# Crystals of space group P3m1: formation energy and volume per atom

For 11 crystals of space group P3m1 we computed the formation energy and volume per atom with PBE in VASP 6.6.1, and the results are collected in the table. The mean atomic mass is not a calculated property here. It is taken straight from the composition given by the formula. Not all of these crystals need be possible to make. Calculations like these cannot settle that, and some of the structures exist only on paper.

```
crystal     formation energy (eV/atom)  volume per atom (Å³)  mean atomic mass (u)
MgCd2Sn3O6                       -1.17                 17.69                  58.4
ZrHf4NbN6                        -1.64                 11.60                  81.8
Si2GePbO8                        -1.80                 21.63                  38.7
Si9Sn7                            0.20                 26.32                  67.7
Ni2CuPb                           0.19                 14.37                  97.0
B2AsN                             0.18                  9.91                  27.6
Si2C                              0.53                 12.87                  22.7
HfW5CN5                          -0.34                 10.56                  98.3
SrPbO3                           -1.55                 15.54                  68.6
CdCo2O3                          -0.73                 13.15                  46.4
ZrTiWN3                          -1.09                 10.60                  60.8
```

Taken side by side, the volume per atom and the formation energy of these crystals scatter without a clear pattern. The formation energy spans the range from -1.80 eV/atom for Si2GePbO8 to 0.53 eV/atom for Si2C.